This table contains calculated values of the gap between filled and empty levels and outward shift of the neighbours for 13 point defects in crystals that contain selenium. The calculations were made with PBE+D3(BJ) in Quantum ESPRESSO.

| crystal | crystal structure | defect | gap between filled and empty levels (eV) | mean outward shift of neighbours (Å) |
|---|---|---|---|---|
| Bi4Se3 | R-3m | Se-on-Bi antisite (next to 3 Bi and 3 Se), cell of 28 atoms | 0.00 | -0.001 |
| BiSe | P-3m1 | Bi vacancy (site 3 of 3), cell of 35 atoms | 0.00 | 0.035 |
| Bi3Te2Se | P3m1 | Se-on-Bi antisite (site 6 of 6), cell of 36 atoms | 0.00 | -0.031 |
| Sb2Se3 | R-3m | Sb vacancy, cell of 34 atoms | 0.00 | -0.003 |
| Se | P3_221 | Se vacancy, cell of 26 atoms | 0.00 | -0.216 |
| BiSbTe2Se | R3m | Sb-on-Se antisite, cell of 35 atoms | 0.00 | -0.011 |
| InSe | P6_3/mmc | In vacancy, +1.5% biaxial strain in the (0001) plane, cell of 31 atoms | 0.00 | -0.732 |
| BiSeBr | Pnma | Bi vacancy, cell of 23 atoms | 0.00 | -0.348 |
| Bi5SbTe5Se | P3m1 | Te vacancy (site 1 of 5), cell of 35 atoms | 0.02 | -0.123 |
| GaIn3Te2Se2 | P3m1 | Te vacancy (site 1 of 2), cell of 31 atoms | 0.16 | -0.359 |
| In4Se3S | P3m1 | S vacancy, cell of 31 atoms | 0.41 | -0.260 |
| In2SeS | R3m | Se-on-S antisite, cell of 28 atoms | 0.46 | 0.040 |
| SiSe2 | P2_1/c | Se vacancy (site 4 of 4), cell of 23 atoms | 1.89 | -0.015 |

An outward shift of the neighbours of 0.040 Å is calculated for the Se-on-S antisite in In2SeS, the largest value in the table. The smallest, -0.732 Å, belongs to the In vacancy in InSe. For these crystals, the outward shift of the neighbours shows no clear dependence on the gap between filled and empty levels. The 4 crystals that contain indium have a mean outward shift of the neighbours of -0.328 Å, the others one of -0.079 Å.